**Calculated formation energy, maximum zone-centre phonon frequency without LO shift and bulk modulus of crystals that contain aluminium**

What follows is a table of 14 crystals that contain aluminium with their formation energy, maximum zone-centre phonon frequency without LO shift and bulk modulus, each value calculated with PBEsol in the unnamed plane-wave code.

| crystal | structure | formation energy (eV/atom) | max. phonon at Γ, no LO shift (cm⁻¹) | bulk modulus (GPa) |
|---|---|---|---|---|
| Lu2AlGaO6 | R3 | -2.926 | 662.5 | 187 |
| Sr2AlO4 | I4/mmm | -2.747 | 646.3 | 122 |
| YAlIn2O6 | R3 | -2.433 | 637.6 | 163 |
| ScAl2Cu3O6 | C2/m | -2.183 | 733.0 | 168 |
| Hf3AlC2 | P6_3/mmc | -0.847 | 625.8 | 164 |
| Sc3Al3Ga2Ir | P-62m | -0.813 | 382.4 | 110 |
| Al5GaAs3P3 | P3m1 | -0.472 | 454.4 | 79 |
| LuAl3 | Cu3Au type | -0.439 | 291.4 | 87 |
| Al6CoNiCu2 | P3m1 | -0.431 | 376.9 | 132 |
| Al2Ni3Cu3 | P-4m2 | -0.353 | 329.5 | 178 |
| LiAlGe | P4/nmm | -0.244 | 349.4 | 44 |
| AlGaInSb3 | Cm | -0.099 | 305.7 | 49 |
| Al2GeC | P6_3/mmc | -0.049 | 604.9 | 125 |
| ZnAl7 | P4/mmm | 0.009 | 323.5 | 82 |

The highest formation energy belongs to ZnAl7 and the lowest formation energy belongs to Lu2AlGaO6, with values of 0.009 eV/atom and -2.926 eV/atom. The formation energy tends to move opposite to the maximum zone-centre phonon frequency without LO shift, in the sense that crystals whose maximum zone-centre phonon frequency without LO shift is higher mostly have a lower formation energy. Al2GeC and LuAl3 go against the trend. With a maximum zone-centre phonon frequency without LO shift of 604.9 cm⁻¹, Al2GeC lies above LuAl3 at 291.4 cm⁻¹, while its formation energy is higher, at -0.049 eV/atom against -0.439 eV/atom. A similar maximum zone-centre phonon frequency without LO shift does not guarantee a similar formation energy: YAlIn2O6 and Hf3AlC2 have maximum zone-centre phonon frequencies without LO shift of 637.6 cm⁻¹ and 625.8 cm⁻¹ but formation energies of -2.433 eV/atom and -0.847 eV/atom.